### Maximum shift of a host atom and outward shift of the neighbours of point defects in crystals that contain oxygen

The table covers 11 point defects in crystals that contain oxygen. Each row gives the maximum shift of a host atom and outward shift of the neighbours as calculated with CHGNet 0.3.0 in the chgnet package.

| crystal | crystal structure | defect | max. shift of a host atom (Å) | mean outward shift of neighbours (Å) |
|---|---|---|---|---|
| AlFe2BiO6 | R3 | Al vacancy, cell of 39 atoms | 0.952 | 0.326 |
| ScAl3O6 | R3 | Al vacancy (site 2 of 3), cell of 39 atoms | 0.243 | 0.186 |
| Sc3InO6 | R3 | In vacancy, cell of 39 atoms | 0.225 | 0.168 |
| CoPtO2 | R-3m | Pt-on-Co antisite, cell of 28 atoms | 0.122 | 0.115 |
| NiWO4 | P2/c | Ni vacancy, cell of 23 atoms | 0.118 | 0.103 |
| MnRh2O4 | spinel | Mn vacancy, cell of 27 atoms | 0.089 | 0.088 |
| InCuO2 | P6_3/mmc | Cu vacancy, cell of 31 atoms | 0.082 | 0.082 |
| Ba2ZnMoO6 | Fm-3m | Zn vacancy, cell of 39 atoms | 0.083 | 0.076 |
| WO3 | ReO3 type | W vacancy, cell of 31 atoms | 0.009 | 0.007 |
| ScGaCu2O4 | P-3m1 | Cu-on-Sc antisite, cell of 32 atoms | 0.075 | -0.005 |
| ScFe2RuO6 | R3 | Fe-on-Sc antisite, cell of 40 atoms | 0.083 | -0.039 |

There is a tendency for the maximum shift of a host atom to be larger where the outward shift of the neighbours is larger. An exception to this is the W vacancy in WO3 compared with the Fe-on-Sc antisite in ScFe2RuO6. Its outward shift of the neighbours is larger (0.007 Å against -0.039 Å), and still its maximum shift of a host atom (0.009 Å) is smaller than that of the Fe-on-Sc antisite in ScFe2RuO6 (0.083 Å). The Fe-on-Sc antisite in ScFe2RuO6 sits at the low end with an outward shift of the neighbours of -0.039 Å, and the Al vacancy in AlFe2BiO6 at the high end with 0.326 Å.